Computed values of density and mean nearest-neighbour distance: crystals that contain mercury

Listed below are 10 crystals that contain mercury with their density and mean nearest-neighbour distance, as obtained from LDA calculations in SIESTA 5.4.2. The mean atomic mass derives from the composition alone and was not part of the calculations.

```
crystal       structure  density (g/cm³)  mean atomic mass (u)  mean nearest-neighbour distance (Å)
Mg7HgTe2Se6        Amm2            4.144                 68.73                               2.5847
Al2HgS4          spinel            4.769                 54.68                               2.4232
Al2HgTe4            I-4            6.007                109.28                               2.6410
MgHgSe2             R3m            6.016                 95.71                               2.5635
ZnHgPI             Pmm2            6.524                105.96                               2.4455
HgCdTe2          Pmc2_1            7.037                142.05                               2.7861
HgSn2PbTe3Se       Amm2            7.941                138.37                               2.8998
Hg5TeSe2S2         Imm2            7.959                135.26                               2.5947
Hg6Se5S            P3m1            8.357                135.87                               2.5853
HgCdTe2          P4/mmm            8.845                142.05                               2.9825
```

Al2HgS4 has the smallest mean nearest-neighbour distance in the table, at 2.4232 Å. The largest mean nearest-neighbour distance, 2.9825 Å, is found for HgCdTe2 (P4/mmm). Crystals with a higher mean atomic mass tend to have a larger mean nearest-neighbour distance. Against the trend, ZnHgPI, although its mean atomic mass (105.96 u) is higher than that of Mg7HgTe2Se6 (68.73 u), has a mean nearest-neighbour distance of 2.4455 Å, which is smaller than the 2.5847 Å of Mg7HgTe2Se6.